**Calculated density, volume per atom and density of states near the Fermi level of crystals of four elements**

For 16 crystals of four elements I calculated the density, volume per atom and density of states near the Fermi level with LDA, running the calculations in GPAW. The table lists the results. The column with the mean atomic mass comes from the formulas, not from the calculations.

| crystal | structure | density (g/cm³) | mean atomic mass (u) | volume per atom (Å³) | DOS within 0.2 eV of the Fermi level (states/eV per atom) |
|---|---|---|---|---|---|
| TaWCN | Pmm2 | 15.82 | 98 | 10.255 | 0.090 |
| FeCoPb2O6 | Fm-3m | 9.79 | 63 | 10.602 | 0.614 |
| AlSbAsP | R3m | 4.09 | 64 | 25.875 | 0.136 |
| WMoP2I2 | P-6m2 | 8.53 | 99 | 19.322 | 0.566 |
| GaBiSbP | Pmm2 | 6.90 | 108 | 25.962 | 0.372 |
| Al3CoNiRu | P3m1 | 7.03 | 50 | 11.795 | 0.449 |
| TaMnAlPt | F-43m | 13.59 | 114 | 13.990 | 0.926 |
| InGeBiS4 | I-4m2 | 5.71 | 75 | 21.794 | 0.133 |
| LuNiPtSi2 | I4mm | 10.62 | 97 | 15.169 | 0.404 |
| ScAlCdAu | F-43m | 8.97 | 95 | 17.639 | 0.334 |
| Si3Ge2Sn2C3 | P3m1 | 5.33 | 50 | 15.656 | 0.208 |
| InBAsP | P3m1 | 5.19 | 58 | 18.530 | 0.086 |
| TaWMoP3 | P3m1 | 10.67 | 92 | 14.360 | 0.443 |
| TiAlWC | P6_3mc | 8.74 | 68 | 12.863 | 0.411 |
| TaMoSi3Ge | P4mm | 8.58 | 72 | 13.986 | 0.239 |
| Mg2SnPI3 | P4/mmm | 4.85 | 83 | 28.317 | 0.144 |

Of all the crystals here, Mg2SnPI3 has the largest volume per atom (28.317 Å³) and TaWCN the smallest volume per atom (10.255 Å³). On the whole, a higher density goes with a smaller volume per atom in this table. This does not hold for LuNiPtSi2 and Al3CoNiRu: LuNiPtSi2 has the higher density of the two, 10.62 g/cm³ against 7.03 g/cm³, and still the larger volume per atom, 15.169 Å³ against 11.795 Å³. The heavier atoms of LuNiPtSi2 explain why it is denser than Al3CoNiRu despite taking up more volume per atom. Their mean mass is 97 u, while that of Al3CoNiRu is 50 u. Because density is mean atomic mass divided by volume per atom, this is the whole reason. For GaBiSbP I get a density of 6.90 g/cm³ and for Al3CoNiRu one of 7.03 g/cm³, nearly the same. The volume per atom, however, is 25.962 Å³ for GaBiSbP and 11.795 Å³ for Al3CoNiRu. The mean volume per atom comes to 22.061 Å³ over the 6 crystals that contain phosphorus, and to 14.375 Å³ over all others.